### Table of minimum optical phonon frequency and mean nearest-neighbour distance for crystals of space group P3m1 that contain nitrogen

This table gathers calculated minimum optical phonon frequency and mean nearest-neighbour distance for 8 crystals of space group P3m1 that contain nitrogen. The calculations were done in SevenNet with SevenNet-0+D3(BJ). Note for the mean atomic mass: it comes from the formula alone, not from the calculations.

```
crystal	mean atomic mass (u)	min. optical phonon at Γ (cm⁻¹)	mean nearest-neighbour distance (Å)
YScAlN3	34	151.2	2.210
Ga3AlN4	37	102.6	1.927
ScAlInN3	38	129.6	2.173
YScGaN3	41	89.2	2.244
YGa3N4	44	49.6	1.985
Zn2NCl	45	58.4	2.061
AlGa3In2N6	46	56.8	1.964
Ga3InN4	48	76.3	1.969
```

The minimum optical phonon frequency spans from 49.6 cm⁻¹ for YGa3N4 to 151.2 cm⁻¹ for YScAlN3. The mean atomic mass and the minimum optical phonon frequency mostly move in opposite directions here. Ga3InN4 and YGa3N4 go against this. Although Ga3InN4 has the higher mean atomic mass of the two, 48 u against 44 u, its minimum optical phonon frequency is higher, 76.3 cm⁻¹ against 49.6 cm⁻¹. The mean minimum optical phonon frequency is 123.3 cm⁻¹ for the 3 crystals that contain scandium and 68.7 cm⁻¹ for those that do not.